## Calculated linear thermal expansion coefficient at 300 K, elastic constant C13 and refractive index of crystals of three elements

VASP 6.6.1 calculations with PBEsol supplied the linear thermal expansion coefficient at 300 K, elastic constant C13 and refractive index of the 7 crystals of three elements tabulated below.

| crystal | structure | linear thermal expansion at 300 K (×10⁻⁶/K) | C13 (GPa) | long-wavelength refractive index |
|---|---|---|---|---|
| CsRbI2 | P4/mmm | 41.7 | 6 | 1.85 |
| RbLiSe | P4/nmm | 28.6 | 16 | 2.05 |
| MgZnTe2 | R3m | 6.6 | 27 | 2.69 |
| Sr2BrN | R-3m | 16.5 | 28 | 2.27 |
| Al2AsP | P3m1 | 3.1 | 41 | 2.99 |
| LiLuO2 | I4_1/amd | 8.9 | 78 | 1.94 |
| GaAgO2 | P6_3/mmc | 8.0 | 84 | 2.50 |

Of the crystals listed, Al2AsP has the highest refractive index, 2.99, and CsRbI2 the lowest, 1.85. A larger linear thermal expansion coefficient at 300 K goes, on the whole, with a lower refractive index. Compared with LiLuO2, RbLiSe has a larger linear thermal expansion coefficient at 300 K, 28.6 ×10⁻⁶/K against 8.9 ×10⁻⁶/K. Even so, its refractive index of 2.05 is higher than that of LiLuO2, 1.94.